This table lists the work function and density of states near the Fermi level of 14 films with (100) faces, which I calculated with r2SCAN in the unnamed code.

| crystal | crystal structure | film | work function (eV) | DOS within 0.2 eV of the Fermi level (states/eV per atom) |
|---|---|---|---|---|
| CaCo2Si2(100) | – | 10 Å, Co at the surface | 4.122 | 0.61 |
| Ti2In5(100) | P4/mbm | 5.0 Å | 3.944 | 1.32 |
| NiGe(100) | – | 8 Å, Ge at the surface | 4.786 | 0.49 |
| LaNiSi(100) | I4_1md | 6.3 Å | 3.441 | 0.76 |
| TiAl2(100) | Cmmm | 9.8 Å | 4.224 | 0.58 |
| CsAgF3(100) | I4/mcm | 12.6 Å | 6.392 | 0.23 |
| WO2(100) | rutile | 5.0 Å | 6.258 | 0.49 |
| NiPdGe2(100) | Pmn2_1 | 7.0 Å | 4.580 | 0.45 |
| LiTiO2(100) | I4_1/amd | 4.1 Å | 1.650 | 0.50 |
| VO2(100) | Pnma | 13.9 Å | 5.942 | 0.27 |
| NbW8(100) | – | 10 Å, W at the surface | 4.366 | 0.66 |
| KNi2Se2(100) | I4/mmm | 7.7 Å | 3.926 | 0.94 |
| AlCoAg(100) | I4mm | 8.7 Å | 4.032 | 0.72 |
| AlNi3Ge2(100) | – | 8 Å, Al at the surface | 4.245 | 0.54 |

On the whole, a larger work function goes with a lower density of states near the Fermi level in this table. Against this tendency, the density of states near the Fermi level of NbW8(100) (0.66 states/eV per atom) is higher than that of LiTiO2(100) (0.50 states/eV per atom), although NbW8(100) has a larger work function (4.366 eV against 1.650 eV). The 3 crystals that contain titanium have a mean work function of 3.273 eV, the others one of 4.735 eV. The work function ranges from 1.650 eV for LiTiO2(100) up to 6.392 eV for CsAgF3(100).